Calculations with LDA in Elk were performed for 14 crystals with the cubic perovskite structure, and the resulting minimum direct gaps are collected in the table below. The structures used here were obtained beforehand by relaxation with PBE. The mean atomic mass is included for reference. It is obtained from the formula, not from the calculations.

| crystal | minimum direct gap (eV) | mean atomic mass (u) |
|---|---|---|
| CaSnO3 | 2.18 | 41 |
| SrHfO3 | 3.82 | 63 |
| SnPbO3 | 1.83 | 75 |
| CsCdF3 | 3.86 | 60 |
| YAlO3 | 3.37 | 33 |
| CsPbF3 | 2.81 | 79 |
| HfPbO3 | 2.36 | 87 |
| PbTiO3 | 1.60 | 61 |
| MgSnO3 | 1.84 | 38 |
| SrSnO3 | 1.61 | 51 |
| RbMgF3 | 6.80 | 33 |
| BaTiO3 | 1.80 | 47 |
| CsHgF3 | 2.21 | 78 |
| BaZrO3 | 3.29 | 55 |

No consistent connection is found between the minimum direct gap and the mean atomic mass of the crystals listed. The mean minimum direct gap is 2.37 eV among the 10 crystals that contain oxygen and 3.92 eV among those that do not.